**Mean nearest-neighbour distance and surface energy of films with (010) faces that contain oxygen, a worked exercise**

The mean nearest-neighbour distance and surface energy of 15 films with (010) faces that contain oxygen appear in the table that follows. They come from calculations with SevenNet-0, carried out in SevenNet 0.13.0.

| crystal | crystal structure | film | mean nearest-neighbour distance (Å) | surface energy (J/m²) |
|---|---|---|---|---|
| SiGeO4(010) | Cmmm | 12.4 Å | 1.8142 | 0.907 |
| TiGeO4(010) | Cmmm | 6.4 Å | 1.8592 | 0.503 |
| GeSnO4(010) | Cmmm | 13.3 Å | 1.9557 | 0.919 |
| CsRbCu2O4(010) | Amm2 | 10.2 Å | 2.0896 | 0.175 |
| MgZnO2(010) | C2/m | 6.0 Å | 2.0092 | 1.709 |
| RhIrO4(010) | Cmmm | 9.7 Å | 1.9590 | 0.890 |
| TiO(010) | C2/m | 4.1 Å | 1.9929 | 0.684 |
| GeO2(010) | Pbcn | 8.1 Å | 1.8438 | 1.153 |
| ScTaO4(010) | C2/c | 16.2 Å | 1.9490 | 0.868 |
| LiYO2(010) | P2_1/c | 6.1 Å | 1.9768 | 1.214 |
| TiVO4(010) | Cmmm | 6.5 Å | 1.8542 | 0.316 |
| AlInO3(010) | Cc | 6.1 Å | 1.7951 | 1.140 |
| TaInO4(010) | P2/c | 11.6 Å | 1.9651 | 0.676 |
| SiGeN2O(010) | Cc | 11.4 Å | 1.6940 | 1.760 |
| ZrTiO4(010) | Pc | 5.0 Å | 1.9235 | 0.626 |

The largest mean nearest-neighbour distance in the table belongs to CsRbCu2O4(010), at 2.0896 Å, and the smallest to SiGeN2O(010), at 1.6940 Å. Knowing the mean nearest-neighbour distance of a crystal in this table tells us little about its surface energy. GeO2(010) and TiVO4(010) have almost the same mean nearest-neighbour distance, 1.8438 Å and 1.8542 Å, but clearly different surface energies: 1.153 J/m² and 0.316 J/m².